### Table of mean nearest-neighbour distance, formation energy and density for crystals that contain carbon

This page collects 13 crystals that contain carbon together with their mean nearest-neighbour distance, formation energy and density, which we calculated with PW91 using VASP 6.6.1. While the other values are calculated, the mean atomic mass is read off from the composition given by the formula.

| crystal | mean nearest-neighbour distance (Å) | mean atomic mass (u) | formation energy (eV/atom) | density (g/cm³) |
|---|---|---|---|---|
| NbSi3C4 (P3m1) | 1.935 | 28.15 | -0.1354 | 4.10 |
| BaSiCO (P3m1) | 1.983 | 48.36 | -0.8562 | 4.94 |
| MoSiC2 (P6_3mc) | 1.938 | 37.01 | 0.2340 | 5.23 |
| BaGeCO (P3m1) | 2.106 | 59.49 | -0.6086 | 5.47 |
| KAgMo2C2 (P-6m2) | 2.326 | 60.48 | 0.4595 | 6.33 |
| WMoSi2C4 (P3m1) | 1.940 | 48.00 | 0.2449 | 6.76 |
| WSiC2 (P6_3mc) | 1.942 | 58.99 | 0.2564 | 8.28 |
| YRe2SiC (Cmcm) | 2.214 | 100.28 | -0.4890 | 10.54 |
| YRe2GeC (Cmcm) | 2.227 | 109.19 | -0.3066 | 11.07 |
| HfC (rock salt) | 2.326 | 95.25 | -1.0346 | 12.57 |
| HfTaC2 (P4/mmm) | 2.277 | 95.87 | -0.8649 | 13.43 |
| Ta2C (CdI2 type) | 2.201 | 124.64 | -0.6443 | 14.74 |
| HfTaWC (P-6m2) | 2.387 | 138.82 | -0.1982 | 14.94 |

Looking at the density, the values span from 4.10 g/cm³ for NbSi3C4 to 14.94 g/cm³ for HfTaWC. There is a general tendency for the mean atomic mass to be higher in crystals whose density is higher, with some exceptions. One exception to this is WMoSi2C4, which has a higher density than BaGeCO (6.76 g/cm³ against 5.47 g/cm³), yet its mean atomic mass of 48.00 u is lower than the 59.49 u of BaGeCO. Because density is the mean atomic mass over the volume per atom, the roomier packing of BaGeCO (18.06 Å³ per atom, against 11.80 Å³ for WMoSi2C4) accounts for its lower density, even though its atoms are heavier. The 3 crystals that contain tantalum have a mean density of 14.37 g/cm³, while the others average 7.53 g/cm³.